**Films with (110) faces and their computed band gap, mean nearest-neighbour distance and ionisation energy**

The table lists band gap, mean nearest-neighbour distance and ionisation energy for 12 films with (110) faces. All values were calculated with r2SCAN in VASP 6.6.1.

```
crystal        crystal structure                    film  band gap (eV)  mean nearest-neighbour distance (Å)  ionisation energy (eV)
YAuSn(110)          half-Heusler                   4.7 Å          0.416                               2.7932                   3.877
TiRuTe(110)         half-Heusler                   4.3 Å          0.265                               2.3809                   4.074
SnTe(110)              rock salt                   4.5 Å          1.017                               2.9555                   4.755
SrPbTe2(110)                   –  9 Å, Pb at the surface          1.060                               3.1551                   5.155
MgSnAs2(110)               I-42d                   8.6 Å          1.115                               2.5750                   5.399
BP(110)              zinc blende                  20.8 Å          0.607                               1.9458                   5.668
LiInO2(110)             I4_1/amd                   6.1 Å          2.135                               1.9377                   5.700
MgZnSe2(110)               I-42d                   6.2 Å          2.895                               2.4261                   6.129
Zn2CdS3(110)              Cmc2_1                   5.8 Å          2.787                               2.3080                   6.255
SrCl2(110)              fluorite                  17.1 Å          5.338                               2.9769                   6.455
Cs2PtBr6(110)              Fm-3m                  11.3 Å          1.563                               2.7675                   6.596
BiVO4(110)              I4_1/amd                   5.2 Å          3.630                               1.7972                   8.033
```

The ionisation energy ranges from 3.877 eV for YAuSn(110) to 8.033 eV for BiVO4(110). Sorting by the band gap roughly sorts the crystals by the ionisation energy as well, in the same direction. The tendency does not hold for MgZnSe2(110) and Cs2PtBr6(110). MgZnSe2(110) has a larger band gap (2.895 eV vs. 1.563 eV). Its ionisation energy is nonetheless lower (6.129 eV vs. 6.596 eV). The 3 crystals that contain tellurium have a mean ionisation energy of 4.661 eV. The others average 6.012 eV.